This table holds calculated values, not measured ones: the defect formation energy, outward shift of the neighbours and maximum shift of a host atom of 17 point defects in crystals that contain arsenic, obtained with PET-OMat-S in UPET 0.3.1.

| crystal | crystal structure | defect | defect formation energy (eV) | mean outward shift of neighbours (Å) | max. shift of a host atom (Å) |
|---|---|---|---|---|---|
| B2SbAs | R3m | As vacancy, cell of 27 atoms | 5.43 | 0.20 | 0.3 |
| AlGa3AsP3 | R3m | Ga vacancy, cell of 31 atoms | 4.05 | −0.16 | 0.4 |
| GaAlAs2 | P3m1 | Al vacancy (site 1 of 2), +2.4% biaxial strain in the (0001) plane, cell of 31 atoms | 3.61 | −0.05 | 0.2 |
| TiCu4As2P2 | P4/mmm | As-on-Ti antisite, cell of 36 atoms | 3.36 | 0.06 | 0.1 |
| GaInAsN | P3m1 | Ga vacancy, cell of 35 atoms | 2.87 | 0.11 | 0.4 |
| GaInAsP | P3m1 | As vacancy (next to 3 Ga and 1 In), cell of 31 atoms | 2.76 | −0.11 | 0.6 |
| BaTi2As2O | P4/mmm | As vacancy, cell of 23 atoms | 2.50 | 0.13 | 0.1 |
| Al4As3P | Pmm2 | As-on-Al antisite (next to 2 As and 2 P), cell of 32 atoms | 2.25 | 0.13 | 0.2 |
| Ca3In2As4 | Pnnm | In-on-As antisite (6-fold site), cell of 36 atoms | 2.19 | 0.14 | 0.4 |
| AlB3As2P2 | R3m | Al-on-As antisite (4-fold site), cell of 32 atoms | 1.84 | 0.07 | 0.1 |
| BaZnAsF | P4/nmm | Zn vacancy, cell of 31 atoms | 1.76 | 0.03 | 0.2 |
| In3Sb2As | P3m1 | Sb-on-In antisite (next to 4 Sb), cell of 24 atoms | 1.09 | 0.10 | 0.1 |
| GeAs | I4mm | As vacancy, cell of 31 atoms | 0.85 | −0.09 | 0.6 |
| NiPdAs | P-62m | Ni vacancy, cell of 26 atoms | 0.45 | −0.03 | 0.1 |
| Ga2In4SbAs5 | P3m1 | Sb-on-As antisite (site 1 of 5), cell of 36 atoms | 0.13 | 0.13 | 0.1 |
| GaIn4As2P3 | Cm | P-on-As antisite (site 2 of 2), cell of 30 atoms | −0.04 | −0.07 | 0.1 |
| AlGa2As3 | Imm2 | Al-on-Ga antisite, cell of 30 atoms | −0.30 | −0.01 | 0.0 |

In this table I see no clear relation between the outward shift of the neighbours and the maximum shift of a host atom. Of the crystals in the table, 3 contain antimony. Their mean outward shift of the neighbours is 0.14 Å, while the others average 0.01 Å.

All defects here are neutral. Their energies refer to atoms exchanged with the pure elements.